**Crystals that contain calcium and their computed elastic constant C11 and linear thermal expansion coefficient at 300 K**

For 8 crystals that contain calcium I ran PET-OMAD-S calculations in UPET 0.3.1. The table shows the resulting elastic constant C11 and linear thermal expansion coefficient at 300 K.

<table>
<tr><th>crystal</th><th>structure</th><th>C11 (GPa)</th><th>linear thermal expansion at 300 K (×10⁻⁶/K)</th></tr>
<tr><td>CaMg2Bi2</td><td>P-3m1</td><td>68.32</td><td>18.40</td></tr>
<tr><td>Ca2Si</td><td>antifluorite</td><td>82.79</td><td>18.21</td></tr>
<tr><td>CsCaH3</td><td>cubic perovskite</td><td>54.03</td><td>18.10</td></tr>
<tr><td>CaAuBi</td><td>half-Heusler</td><td>86.18</td><td>17.10</td></tr>
<tr><td>CaPbTe2</td><td>P4/mmm</td><td>69.01</td><td>16.98</td></tr>
<tr><td>CaH2</td><td>fluorite</td><td>92.08</td><td>16.79</td></tr>
<tr><td>Ca3GeN</td><td>Pm-3m</td><td>120.41</td><td>12.55</td></tr>
<tr><td>CaRh2P2</td><td>I4/mmm</td><td>225.39</td><td>11.40</td></tr>
</table>

The linear thermal expansion coefficient at 300 K ranges from 11.40 ×10⁻⁶/K for CaRh2P2 up to 18.40 ×10⁻⁶/K for CaMg2Bi2. The linear thermal expansion coefficient at 300 K and the elastic constant C11 run against each other fairly well: a larger linear thermal expansion coefficient at 300 K mostly means a lower elastic constant C11, with some exceptions. I'd point to CaMg2Bi2 and CsCaH3 as one exception. The linear thermal expansion coefficient at 300 K is 18.40 ×10⁻⁶/K for CaMg2Bi2 and 18.10 ×10⁻⁶/K for CsCaH3, while the elastic constant C11 is 68.32 GPa for CaMg2Bi2 and 54.03 GPa for CsCaH3, so the elastic constant C11 of CaMg2Bi2 is higher despite its larger linear thermal expansion coefficient at 300 K.